Computed outward shift of the neighbours, defect formation energy and maximum shift of a host atom of silicon vacancies

Below are 13 silicon vacancies with their outward shift of the neighbours, defect formation energy and maximum shift of a host atom. Each value was calculated in UPET with PET-OMat-S.

```
crystal     crystal structure                                                      defect  mean outward shift of neighbours (Å)  defect formation energy (eV)  max. shift of a host atom (Å)
FeCo2Si               Heusler                                Si vacancy, cell of 31 atoms                                  0.01                         2.362                          0.047
MnSi                    P2_13                                Si vacancy, cell of 31 atoms                                 −0.02                         1.733                          0.051
NbW2MoSi8                P2/m   Si vacancy (next to 2 Nb, 5 Si and 3 W), cell of 23 atoms                                 −0.01                         2.561                          0.083
CoNiSi2                Pmc2_1  Si vacancy (next to 2 Co, 4 Ni and 2 Si), cell of 31 atoms                                  0.01                         2.464                          0.117
TiNbSi4                  Amm2                  Si vacancy (site 3 of 4), cell of 29 atoms                                 −0.03                         0.964                          0.135
HfCoNiSi2                C2/m  Si vacancy (next to 1 Co, 3 Ni and 1 Si), cell of 29 atoms                                 −0.12                         2.508                          0.246
SiGe                    P-6m2                                Si vacancy, cell of 35 atoms                                 −0.23                         2.776                          0.284
Co3Si2                  P-6m2                  Si vacancy (8-fold site), cell of 29 atoms                                  0.06                         2.586                          0.309
ZrSi2Ge3N8               R-3m                                Si vacancy, cell of 27 atoms                                  0.26                         9.237                          0.310
Si5Ge7                     Cm                  Si vacancy (site 4 of 5), cell of 35 atoms                                 −0.29                         2.564                          0.430
Si6Ge3C                    Cm                  Si vacancy (site 5 of 6), cell of 29 atoms                                 −0.31                         2.366                          0.543
Si11Ge                   Pmm2                  Si vacancy (site 5 of 7), cell of 23 atoms                                 −0.23                         3.291                          0.592
Si3GeSn2N8                 Pm                  Si vacancy (site 3 of 3), cell of 27 atoms                                  0.44                         9.365                          0.980
```

In most cases, the maximum shift of a host atom is larger where the defect formation energy is higher. This is a tendency, not a rule. The trend does not hold for the Si vacancy in SiGe and the Si vacancy in Si6Ge3C. Defect formation energy: 2.776 eV for the Si vacancy in SiGe, 2.366 eV for the Si vacancy in Si6Ge3C. Maximum shift of a host atom: 0.284 Å for the Si vacancy in SiGe, 0.543 Å for the Si vacancy in Si6Ge3C. So the Si vacancy in SiGe has the higher defect formation energy, but its maximum shift of a host atom is smaller. Likewise, the Si vacancy in FeCo2Si has a higher defect formation energy than the Si vacancy in TiNbSi4, 2.362 eV against 0.964 eV, but a smaller maximum shift of a host atom, 0.047 Å against 0.135 Å. For the 6 crystals that contain germanium, the maximum shift of a host atom averages 0.523 Å. For the remaining crystals it averages 0.141 Å. Only neutral defects are included. The energies assume exchange of atoms with the pure elements.